**Calculated band gap and effective hole mass for crystals of three elements**

What follows is a table of band gap and effective hole mass for 7 crystals of three elements, computed with r2SCAN in VASP. The crystal structures themselves had been relaxed beforehand with a different method, rVV10. Only the mean atomic mass is not a calculated value here. It is taken from the formula of each crystal.

| crystal | band gap (eV) | hole mass (mₑ) | mean atomic mass (u) |
|---|---|---|---|
| ZnSnO2 (P4mm) | 1.811 | 1.299 | 54.02 |
| MgGe3O4 (Amm2) | 1.630 | 1.481 | 38.27 |
| MgSn3O4 (Amm2) | 1.361 | 0.939 | 55.55 |
| Ge4Se3S (Pm) | 1.214 | 0.653 | 69.94 |
| CdSnO2 (P4mm) | 0.967 | 0.857 | 65.78 |
| W2Te3Se (P-3m1) | 0.450 | 0.649 | 138.24 |
| GeBi2Te4 (R3m) | 0.417 | 0.281 | 143.00 |

Of the crystals in the table, ZnSnO2 has the largest band gap (1.811 eV) and GeBi2Te4 the smallest band gap (0.417 eV). On the whole, the band gap goes up with the effective hole mass: where the effective hole mass is larger, the band gap is mostly larger too. The tendency does not hold for MgGe3O4 and ZnSnO2. Although MgGe3O4 has a larger effective hole mass (1.481 mₑ against 1.299 mₑ), its band gap (1.630 eV) is smaller than that of ZnSnO2 (1.811 eV). Averaged over the 4 crystals that contain oxygen, the band gap is 1.442 eV. For the remaining crystals the mean is 0.694 eV.